The following table contains the lattice parameter a and Fermi velocity of 9 crystals with the fluorite structure. All values are calculated, using rSCAN in GPAW 26.7.0.

| crystal | a (Å) | mean Fermi velocity (×10⁵ m/s) |
|---|---|---|
| TiH2 | 4.400 | 1.977 |
| ZrH2 | 4.786 | 2.672 |
| HfH2 | 4.703 | 2.917 |
| LaH2 | 5.662 | 5.353 |
| NiSi2 | 5.390 | 6.680 |
| CoSi2 | 5.324 | 7.893 |
| GeSn2 | 6.921 | 9.848 |
| AuSn2 | 6.737 | 10.069 |
| PdSn2 | 6.483 | 10.184 |

The lattice parameter a ranges from 4.400 Å for TiH2 to 6.921 Å for GeSn2. On the whole, the Fermi velocity is higher where the lattice parameter a is larger, though the tendency is not strict.

LaH2 and CoSi2 run against this tendency. LaH2 has the larger lattice parameter a of the two (5.662 Å against 5.324 Å), yet its Fermi velocity is lower (5.353 ×10⁵ m/s against 7.893 ×10⁵ m/s). Another exception concerns GeSn2 and PdSn2. Of the two, GeSn2 has the larger lattice parameter a, 6.921 Å as opposed to 6.483 Å. Its Fermi velocity, however, is lower than that of PdSn2, at 9.848 ×10⁵ m/s against 10.184 ×10⁵ m/s.